# Calculated mean nearest-neighbour distance and formation energy across crystals of space group R3m

We calculated the mean nearest-neighbour distance and formation energy of 8 crystals of space group R3m. The method was PW91, and the program was SIESTA 5.4.2. The results fill the table below. Unlike the other values, the mean atomic mass is fixed by the formula alone.

| crystal | mean nearest-neighbour distance (Å) | formation energy (eV/atom) | mean atomic mass (u) |
|---|---|---|---|
| HgPtAs2 | 2.49 | 0.14 | 136.4 |
| GaInBiAs | 2.63 | -0.13 | 117.1 |
| Si2GeSn2 | 2.58 | 0.13 | 73.2 |
| Ga3In4As2P5 | 2.52 | -0.29 | 69.5 |
| Mg3Cd2TeS4 | 2.54 | -1.07 | 55.4 |
| CdCu4S5 | 2.29 | -0.27 | 52.7 |
| Mg2Zn2HgO5 | 2.02 | -1.72 | 46.0 |
| Mg4CdS5 | 2.49 | -1.39 | 37.0 |

The formation energy and the mean atomic mass tend to rise together. Where the formation energy is higher, the mean atomic mass is usually higher too. Si2GeSn2 and GaInBiAs go against the trend. The formation energy is 0.13 eV/atom for Si2GeSn2 and -0.13 eV/atom for GaInBiAs. But the mean atomic mass is 73.2 u for Si2GeSn2 and 117.1 u for GaInBiAs, so it is lower for Si2GeSn2. 3 crystals in the table contain magnesium. Their mean formation energy is -1.39 eV/atom. For the rest, it is -0.08 eV/atom.